### Calculated change in volume per atom, density of states near the Fermi level and distance to the site's neighbours for zinc-doped crystals

This table gives 11 zinc-doped crystals with their change in volume per atom, density of states near the Fermi level and distance to the site's neighbours, calculated in the unnamed plane-wave code with HSE06.

| crystal | crystal structure | defect | change in volume (%) | DOS within 0.4 eV of the Fermi level (states/eV per atom) | mean distance to neighbours (Å) |
|---|---|---|---|---|---|
| Ti3In | P6_3/mmc | Zn-doped, cell of 24 atoms | -1.4 | 0.73 | 2.88 |
| Nb | bcc | Zn-doped, cell of 32 atoms | -0.6 | 1.09 | 2.83 |
| Ti | hcp | Zn-doped, cell of 36 atoms | -0.6 | 0.66 | 2.87 |
| Ag | P6_3/mmc | Zn-doped, cell of 36 atoms | -0.5 | 0.21 | 2.90 |
| AuSn | NiAs type | Zn-doped, cell of 32 atoms | -0.3 | 0.29 | 2.84 |
| TiAl3 | Cu3Au type | Zn-doped, cell of 32 atoms | -0.3 | 0.42 | 2.79 |
| NbN | NiAs type | Zn-doped, cell of 36 atoms | -0.2 | 0.19 | 2.24 |
| MoN | P6_3mc | Zn-doped, cell of 48 atoms | 0.1 | 0.26 | 2.16 |
| AlCuPt2 | P4/mmm | Zn-doped, cell of 32 atoms | 0.1 | 0.18 | 2.72 |
| AlCo | CsCl type | Zn-doped, cell of 32 atoms | 0.2 | 0.15 | 2.46 |
| IrO2 | rutile | Zn-doped, cell of 24 atoms | 0.3 | 0.32 | 2.03 |

A larger change in volume per atom generally goes with a smaller distance to the site's neighbours here, though not in every case. One exception: the change in volume per atom of Zn-doped Ag is larger than that of Zn-doped Nb, -0.5 % against -0.6 %, yet its distance to the site's neighbours, 2.90 Å, is larger than 2.83 Å. The largest distance to the site's neighbours belongs to Zn-doped Ag (2.90 Å), the smallest distance to the site's neighbours to Zn-doped IrO2 (2.03 Å). Crystals that contain titanium (3 of them) average 2.85 Å in distance to the site's neighbours. The others average 2.52 Å.